Summary of elastic constant C33 and Poisson's ratio for crystals of space group P6_3/mmc

For 18 crystals of space group P6_3/mmc, the elastic constant C33 and Poisson's ratio were calculated in VASP with PBE, and the table collects the results.

```
crystal   C33 (GPa)  Poisson's ratio
CuInS2       196.16           0.3852
BaLiPdH3     101.51           0.3128
K3P           32.31           0.3122
GaInO3       252.86           0.3104
K3Sb          26.93           0.2773
CsHgSb        24.21           0.2623
Na3P          60.39           0.2567
Sn            78.40           0.2549
MgGa2P2      134.90           0.2428
BaAgBi        41.10           0.2388
LiBeSb        34.19           0.2303
LiAlC         44.93           0.2268
Si           206.07           0.2180
TaMoN2       773.92           0.2138
KLiS          38.99           0.2089
CaGa2P2      120.98           0.2043
SrGa2P2      117.08           0.1997
Li3Sb         73.42           0.1739
```

At the top of the range in elastic constant C33 stood TaMoN2 with 773.92 GPa, and at the bottom CsHgSb with 24.21 GPa. No clear relation between elastic constant C33 and Poisson's ratio showed up in this table. Along MgGa2P2 134.90 GPa, CaGa2P2 120.98 GPa, SrGa2P2 117.08 GPa, with one element stepping down its group, each step lowered the elastic constant C33.